**Table of distance to the site's neighbours, change in volume per atom and maximum gap near the Fermi level: point defects in crystals that contain lead**

Below are the distance to the site's neighbours, change in volume per atom and maximum gap near the Fermi level of 10 point defects in crystals that contain lead, all calculated in GPAW at the PBEsol level.

<table>
<tr><th>crystal</th><th>crystal structure</th><th>defect</th><th>mean distance to neighbours (Å)</th><th>change in volume (%)</th><th>max. gap near the Fermi level (eV)</th></tr>
<tr><td>Ba2PbO4</td><td>I4/mmm</td><td>25% Cl</td><td>2.590</td><td>28.6</td><td>0.5</td></tr>
<tr><td>BaZr2PbO6</td><td>Pmm2</td><td>8.33% F</td><td>2.225</td><td>1.3</td><td>3.5</td></tr>
<tr><td>Li4PbSe2I2</td><td>P4/mmm</td><td>25% Sb</td><td>2.771</td><td>0.6</td><td>0.5</td></tr>
<tr><td>PbF2</td><td>R-3m</td><td>12.5% Bi, −3% biaxial strain in the (111) plane</td><td>2.418</td><td>0.3</td><td>4.0</td></tr>
<tr><td>PbTe</td><td>rock salt</td><td>Br-doped, cell of 32 atoms</td><td>3.283</td><td>0.0</td><td>0.2</td></tr>
<tr><td>CdPbSe2</td><td>R-3m</td><td>Bi-doped, cell of 28 atoms</td><td>2.963</td><td>-0.1</td><td>0.3</td></tr>
<tr><td>GePbTeS</td><td>R3m</td><td>Bi-doped, cell of 28 atoms</td><td>2.798</td><td>-0.3</td><td>0.3</td></tr>
<tr><td>Rb2PbCl6</td><td>Fm-3m</td><td>Zr-doped, cell of 36 atoms</td><td>2.456</td><td>-1.0</td><td>1.5</td></tr>
<tr><td>Pb3O4</td><td>P4_2/mbc</td><td>Sn-doped, cell of 28 atoms</td><td>2.092</td><td>-1.5</td><td>1.2</td></tr>
<tr><td>TlPbI3</td><td>Cmcm</td><td>5.56% Se</td><td>2.953</td><td>-1.6</td><td>1.7</td></tr>
</table>

Broadly, distance to the site's neighbours and maximum gap near the Fermi level run opposite, so a larger distance to the site's neighbours usually means a smaller maximum gap near the Fermi level. TlPbI3 with 5.56% Se goes against this: its distance to the site's neighbours is larger than that of Ba2PbO4 with 25% Cl (2.953 Å against 2.590 Å), yet its maximum gap near the Fermi level is larger (1.7 eV against 0.5 eV). The largest maximum gap near the Fermi level belongs to PbF2 with 12.5% Bi (4.0 eV), the smallest to Br-doped PbTe (0.2 eV).